**Poisson's ratio, formation energy and elastic constant C12 of crystals that contain caesium from calculation**

For this numerical experiment the Poisson's ratio, formation energy and elastic constant C12 of 8 crystals that contain caesium were calculated with PET-OMAD-S, using UPET, and the results are collected in the following table.

```
crystal             Poisson's ratio  formation energy (eV/atom)  C12 (GPa)
Cs5NaSe3 (P-62m)             0.3828                     −0.9686      21.59
CsKS (P4/nmm)                0.3202                     −1.0782       6.61
Cs2SnI6 (Fm-3m)              0.2558                     −1.0805       8.09
Cs2AuPCl6 (P4/mmm)           0.2952                     −1.0894      30.12
Cs2SeBr6 (Fm-3m)             0.1885                     −1.1219       5.37
CsCdIBr2 (P4/mmm)            0.2881                     −1.2543      16.58
CsYTe2 (R-3m)                0.2531                     −1.4096      12.96
CsScSe2 (R-3m)               0.2465                     −1.6098      21.86
```

A general tendency emerges from the data, in that a higher formation energy is usually found in crystals with a higher Poisson's ratio. An exception to the trend appears when CsYTe2 is compared with Cs2SeBr6. The Poisson's ratio of CsYTe2, 0.2531, is higher than that of Cs2SeBr6, 0.1885, and still its formation energy is lower, −1.4096 eV/atom against −1.1219 eV/atom.

Although the Poisson's ratio is almost identical for Cs2SnI6 (0.2558) and CsYTe2 (0.2531), their formation energy differs markedly, at −1.0805 eV/atom against −1.4096 eV/atom. At the upper end of the formation energy values stands Cs5NaSe3 with −0.9686 eV/atom, and at the lower end stands CsScSe2 with −1.6098 eV/atom.